**Effective hole mass, band gap and effective electron mass of crystals that contain oxygen, calculated values**

For this sheet I ran r2SCAN+rVV10 calculations in the unnamed plane-wave code on 8 crystals that contain oxygen. The table gives the resulting effective hole mass, band gap and effective electron mass.

```
crystal,structure,hole mass (mₑ),band gap (eV),electron mass (mₑ)
NiO2,CdI2 type,3.37,1.3,0.809
PtO2,CdI2 type,2.29,1.7,0.861
SrPbO2,Pmc2_1,0.41,1.7,0.359
SrZrAl2O6,P4/mmm,1.61,2.1,0.639
Ba2SrTi3O9,P-3m1,1.17,2.2,0.616
SrNb6O16,Amm2,2.50,2.2,0.608
SiCO4,Cmmm,1.67,2.8,0.443
ZrHf2Pb3O9,P-3m1,0.51,2.9,0.287
```

Among these crystals, the band gap of ZrHf2Pb3O9 is largest, at 2.9 eV, while that of NiO2 is smallest, at 1.3 eV. The band gap and the effective electron mass tend to move in opposite directions: where the band gap is larger, the effective electron mass is mostly smaller. I note an exception in Ba2SrTi3O9 and SrPbO2: Ba2SrTi3O9 has the larger band gap (2.2 eV, against 1.7 eV for SrPbO2), while its effective electron mass of 0.616 mₑ is larger than the 0.359 mₑ of SrPbO2. These results say nothing about whether each crystal can be made. A few exist only on paper.